**Mean nearest-neighbour distance and density of crystals that contain mercury**

Here we compare mean nearest-neighbour distance and density for 8 crystals that contain mercury. The values come from calculations with AM05, run in Quantum ESPRESSO. Mean atomic mass needs no calculation. The formula alone gives it.

| crystal | structure | mean atomic mass (u) | mean nearest-neighbour distance (Å) | density (g/cm³) |
|---|---|---|---|---|
| Hg2TeSe | P4/mmm | 151.9 | 2.93 | 10.0 |
| HgS | zinc blende | 116.3 | 2.56 | 7.5 |
| Cd3Hg2Te5 | R3m | 137.6 | 2.83 | 6.5 |
| Cd2HgTe3 | I-4m2 | 134.7 | 2.83 | 6.4 |
| Cd2Hg2SeS3 | P3m1 | 100.1 | 2.56 | 6.3 |
| Cd2HgSeS2 | P3m1 | 94.8 | 2.56 | 6.0 |
| MgHgTeSe | R3m | 107.9 | 2.69 | 5.8 |
| MgHgTe2 | I-42d | 120.0 | 2.81 | 5.8 |

Look at mean nearest-neighbour distance and mean atomic mass side by side. A larger mean nearest-neighbour distance usually comes with a higher mean atomic mass. Not every crystal fits. MgHgTeSe has a larger mean nearest-neighbour distance than HgS (2.69 Å against 2.56 Å), but a lower mean atomic mass (107.9 u against 116.3 u).